## Surface energy and mean nearest-neighbour distance across films that contain silicon

Each row is one of 14 films that contain silicon. The columns give surface energy and mean nearest-neighbour distance. Every value was calculated with PET-MAD-S 1.6, using UPET.

| crystal | crystal structure | film | surface energy (J/m²) | mean nearest-neighbour distance (Å) |
|---|---|---|---|---|
| Ti2WSi6(001) | C2/m | 9.1 Å | 1.884 | 2.565 |
| LaPd2Si2(100) | I4/mmm | 6.5 Å | 1.416 | 2.562 |
| Pd2SiGe(110) | P4/mmm | 6.5 Å | 0.867 | 2.559 |
| TaWSi(010) | Ima2 | 12.0 Å | 3.362 | 2.523 |
| TiSiGe(001) | C2/c | 6.5 Å | 1.708 | 2.522 |
| TiTaSi2Ge2(100) | C2 | 4.2 Å | 1.450 | 2.515 |
| TiMo2Si6(001) | C222 | 19.4 Å | 2.012 | 2.512 |
| RhSi(010) | P2_1/c | 9.2 Å | 1.874 | 2.365 |
| PdPtSi2(010) | Pmc2_1 | 6.0 Å | 2.019 | 2.364 |
| Si7C(11-20) | P3m1 | 3.6 Å | 0.839 | 2.082 |
| HfSiC2(11-20) | R3m | 5.0 Å | 1.874 | 1.911 |
| ZnSiN2(11-20) | P3m1 | 7.7 Å | 1.223 | 1.757 |
| Ge2SiN4(010) | P2_1/m | 4.5 Å | 2.570 | 1.724 |
| GeSiC2(11-20) | R3m | 9.5 Å | 2.047 | 1.712 |

- Ti2WSi6(001) has the largest mean nearest-neighbour distance in the table: 2.565 Å. GeSiC2(11-20) has the smallest: 1.712 Å.
- There is no clear pattern between the surface energy and the mean nearest-neighbour distance in this data.
- Compare TiMo2Si6(001) and GeSiC2(11-20). Their surface energies are 2.012 J/m² and 2.047 J/m², nearly equal. Their mean nearest-neighbour distances are 2.512 Å and 1.712 Å, clearly apart.